Calculated elastic constant C11, elastic constant C44 and density of crystals of space group I-42m

In the table, 18 crystals of space group I-42m are listed together with their elastic constant C11, elastic constant C44 and density, obtained from PET-OMat-S calculations performed in UPET.

```json
[
  {"crystal": "AlFe6AsN2", "C11 (GPa)": 236.6, "C44 (GPa)": 63.27, "density (g/cm³)": 7.24},
  {"crystal": "Cr3P", "C11 (GPa)": 319.7, "C44 (GPa)": 106.60, "density (g/cm³)": 6.78},
  {"crystal": "Ag2HgSiTe4", "C11 (GPa)": 49.8, "C44 (GPa)": 18.89, "density (g/cm³)": 6.09},
  {"crystal": "AlAgHg2S4", "C11 (GPa)": 71.2, "C44 (GPa)": 25.41, "density (g/cm³)": 5.70},
  {"crystal": "Ag3AsSe4", "C11 (GPa)": 54.3, "C44 (GPa)": 17.40, "density (g/cm³)": 5.51},
  {"crystal": "Zn2AlAgTe4", "C11 (GPa)": 58.2, "C44 (GPa)": 24.74, "density (g/cm³)": 5.28},
  {"crystal": "TiCoCu2Se4", "C11 (GPa)": 79.6, "C44 (GPa)": 15.37, "density (g/cm³)": 5.19},
  {"crystal": "Ga2InCuTe4", "C11 (GPa)": 42.4, "C44 (GPa)": 1.70, "density (g/cm³)": 5.19},
  {"crystal": "LiGa2CuTe4", "C11 (GPa)": 53.0, "C44 (GPa)": 23.33, "density (g/cm³)": 5.13},
  {"crystal": "NaAlHg2S4", "C11 (GPa)": 64.4, "C44 (GPa)": 21.37, "density (g/cm³)": 4.80},
  {"crystal": "ScZn2CuSe4", "C11 (GPa)": 70.4, "C44 (GPa)": 23.94, "density (g/cm³)": 4.76},
  {"crystal": "MgCd2HgS4", "C11 (GPa)": 65.9, "C44 (GPa)": 25.77, "density (g/cm³)": 4.70},
  {"crystal": "InCd2CuS4", "C11 (GPa)": 73.9, "C44 (GPa)": 30.54, "density (g/cm³)": 4.63},
  {"crystal": "MgCu2SiSe4", "C11 (GPa)": 84.4, "C44 (GPa)": 34.14, "density (g/cm³)": 4.58},
  {"crystal": "Mg2GaAgSe4", "C11 (GPa)": 60.1, "C44 (GPa)": 22.28, "density (g/cm³)": 4.27},
  {"crystal": "Al2GaBN4", "C11 (GPa)": 343.9, "C44 (GPa)": 194.02, "density (g/cm³)": 4.13},
  {"crystal": "Na3BiO4", "C11 (GPa)": 51.4, "C44 (GPa)": 24.93, "density (g/cm³)": 3.99},
  {"crystal": "Li2Cu2MoS4", "C11 (GPa)": 76.3, "C44 (GPa)": 22.93, "density (g/cm³)": 3.67}
]
```

For the crystals listed here, the density and the elastic constant C44 appear to be unrelated.